We calculated the mean nearest-neighbour distance and density of states near the Fermi level of 7 crystals of two elements using r2SCAN+rVV10 as implemented in VASP 6.6.1, and the results are collected in the following table. The column of mean atomic masses is derived from the formulas and is not a result of the calculations.

| crystal | mean atomic mass (u) | mean nearest-neighbour distance (Å) | DOS within 0.2 eV of the Fermi level (states/eV per atom) |
|---|---|---|---|
| ZrN (NiAs type) | 52.6 | 2.323 | 0.318 |
| TaPt (CsCl type) | 188.0 | 2.792 | 1.303 |
| TaAl (CsCl type) | 104.0 | 2.774 | 0.870 |
| CrB (Cmcm) | 31.4 | 1.958 | 0.608 |
| SiGe (NiAs type) | 50.4 | 2.609 | 0.337 |
| NiSe2 (P6_3/mmc) | 72.2 | 2.397 | 0.548 |
| ZrCo2 (cubic Laves) | 69.7 | 2.550 | 1.205 |

The largest mean nearest-neighbour distance in the table is found for TaPt, at 2.792 Å, and the smallest for CrB, at 1.958 Å. In general, a larger mean nearest-neighbour distance goes along with a higher mean atomic mass in this set. For SiGe and NiSe2 the tendency does not hold. With 2.609 Å, the mean nearest-neighbour distance of SiGe is larger than the 2.397 Å of NiSe2, yet its mean atomic mass, 50.4 u, is lower than 72.2 u.